Using FLEUR with PBEsol, the band gaps were calculated for 12 crystals of space group Fm-3m that contain chlorine, and the results are collected in the table below. Before these calculations, the crystal structures were relaxed with r2SCAN, which is another method. The mean atomic mass in the table is not a result of the calculations. It follows directly from the formula of each crystal.

```
crystal	mean atomic mass (u)	band gap (eV)
Cs2SnPbCl6	80.44	1.29
K2SnCl6	45.51	2.38
Rb2AgBiCl6	70.05	1.64
CsTlCl3	88.73	0.94
Rb2ZrCl6	52.76	3.51
Rb2SnCl6	55.82	2.47
K3ScCl6	37.50	4.02
K2AgBiCl6	60.77	1.62
K2LiScCl6	34.28	3.70
Cs2AgSbCl6	70.81	1.20
Na2SnCl6	41.93	2.28
Cs2LiBiCl6	69.44	3.52
```

As a rough trend, the mean atomic mass is lower for crystals whose band gap is larger. Cs2LiBiCl6 departs from this tendency: its band gap is larger than that of Na2SnCl6 (3.52 eV against 2.28 eV), yet its mean atomic mass is higher (69.44 u against 41.93 u). The mean band gap is 1.49 eV for the 3 crystals that contain silver and 2.68 eV for the others.